Calculated values of band gaps for 10 crystals that contain germanium are collected in the table. The calculations used PBE in ABINIT. All structures come from an earlier relaxation with LDA, a different method. Unlike the other columns, the mean atomic mass comes from the formula, not from the calculations.

| crystal | structure | band gap (eV) | mean atomic mass (u) |
|---|---|---|---|
| Si7GeC8 | P3m1 | 1.522 | 22.83 |
| Si2Ge3Pb2C | Cmm2 | 0.000 | 87.56 |
| HfSi2Ge3N8 | C2 | 1.986 | 40.33 |
| Hf3Ge3N8 | C2 | 1.771 | 61.82 |
| SiGe5N8 | I-4 | 2.501 | 35.95 |
| MoSiGe | Cmcm | 0.000 | 65.55 |
| Pt2Ge | P-62m | 0.000 | 154.26 |
| Ta2Si2Ge3C | Cmm2 | 0.000 | 81.00 |
| WSiGe | Cmcm | 0.000 | 94.85 |
| GeSn5N8 | Pm | 0.483 | 55.59 |

A mean band gap of 1.685 eV belongs to the 4 crystals that contain nitrogen. For the remaining crystals it is 0.254 eV. As a rule, a higher mean atomic mass goes with a smaller band gap in this table. HfSi2Ge3N8 runs against this: its mean atomic mass is higher than that of Si7GeC8 (40.33 u against 22.83 u), yet its band gap, 1.986 eV, is larger than the 1.522 eV of Si7GeC8.